Calculated maximum zone-centre phonon frequency without LO shift, lattice parameter a and density of states near the Fermi level for 14 crystals of space group R-3m that contain carbon follow. Method: PBEsol, program: unnamed code.

```
crystal  max. phonon at Γ, no LO shift (cm⁻¹)  a (Å)  DOS within 0.2 eV of the Fermi level (states/eV per atom)
Si3C2                                 1018.30  2.874                                                      0.231
TaVC2                                  717.60  3.049                                                      0.402
Ga2CO                                  578.92  3.080                                                      0.134
ZrVC2                                  691.50  3.113                                                      0.433
Nb2C                                   659.15  3.123                                                      0.716
Nb2SiC                                 666.35  3.143                                                      0.674
HfTa4C5                                687.16  3.162                                                      0.272
ZrTiC2                                 686.29  3.182                                                      0.155
HfTaC2                                 711.32  3.190                                                      0.277
ZrNbC2                                 681.44  3.214                                                      0.316
Ta2CS                                  713.36  3.233                                                      0.328
Hf2AlC                                 612.21  3.243                                                      0.289
Hf4C3O                                 655.52  3.263                                                      0.278
Zr2SiC                                 562.70  3.306                                                      0.339
```

- Of all entries, Nb2C shows the highest density of states near the Fermi level (0.716 states/eV per atom) and Ga2CO the lowest (0.134 states/eV per atom).
- Within these crystals, density of states near the Fermi level says little about lattice parameter a.
- For the 3 crystals that contain niobium, the mean density of states near the Fermi level comes to 0.569 states/eV per atom. The other crystals give 0.285 states/eV per atom.